## Crystals of space group P6_3mc: bulk modulus and density

This entry covers 7 crystals of space group P6_3mc. Their bulk modulus and density come from LDA calculations run in SIESTA 5.4.2.

```
crystal  bulk modulus (GPa)  density (g/cm³)
SiSn                     64            4.588
PtS2                     64            8.059
SnTe2                    54            6.902
HfS2                     46            6.399
SnS2                     44            4.634
GaInS2                   41            4.557
Na2LiSb                  21            2.960
```

Looking at the density, Na2LiSb is at the low end of the table with 2.960 g/cm³ and PtS2 at the high end with 8.059 g/cm³. Crystals with a higher density mostly have a higher bulk modulus as well. HfS2 and SiSn go against this: HfS2 has a density of 6.399 g/cm³ and SiSn one of 4.588 g/cm³, but the bulk modulus is 46 GPa for HfS2 and 64 GPa for SiSn, so that of HfS2 is lower. Take SiSn and SnS2: their density hardly differs (4.588 g/cm³ versus 4.634 g/cm³), yet their bulk modulus is 64 GPa and 44 GPa.